Using VASP 6.6.1 with PBEsol, we calculated the static permittivity, electronic permittivity, maximum zone-centre phonon frequency without LO shift and lattice parameter b of 8 crystals of space group P2. The results are tabulated here.

```
crystal    static relative permittivity  electronic relative permittivity  max. phonon at Γ, no LO shift (cm⁻¹)   b (Å)
HfTi2GeO8                         23.65                             5.303                                831.83  5.3616
Ge3SnO8                           14.74                             4.671                                767.56  5.4441
HfTi2SnO8                         19.38                             5.147                                799.11  5.4596
SiSn3O8                           13.80                             4.500                                756.01  5.5922
Sc2TaNbO8                         24.77                             5.314                                814.34  5.6726
MgZnW2O8                          16.04                             4.938                                891.13  5.6982
MgZnMo2O8                         17.98                             5.487                                870.36  5.6997
HfSn3O8                           14.62                             4.629                                732.83  5.7279
```

Among all entries, MgZnW2O8 has the highest maximum zone-centre phonon frequency without LO shift at 891.13 cm⁻¹, while HfSn3O8 has the lowest at 732.83 cm⁻¹. Crystals with a higher maximum zone-centre phonon frequency without LO shift tend to have a higher electronic permittivity as well. An exception is MgZnW2O8, whose maximum zone-centre phonon frequency without LO shift of 891.13 cm⁻¹ exceeds that of Sc2TaNbO8 (814.34 cm⁻¹), yet whose electronic permittivity (4.938) is lower than that of Sc2TaNbO8 (5.314). Crystals that contain tin (4 in total) have a mean maximum zone-centre phonon frequency without LO shift of 763.88 cm⁻¹, against 851.91 cm⁻¹ for the others.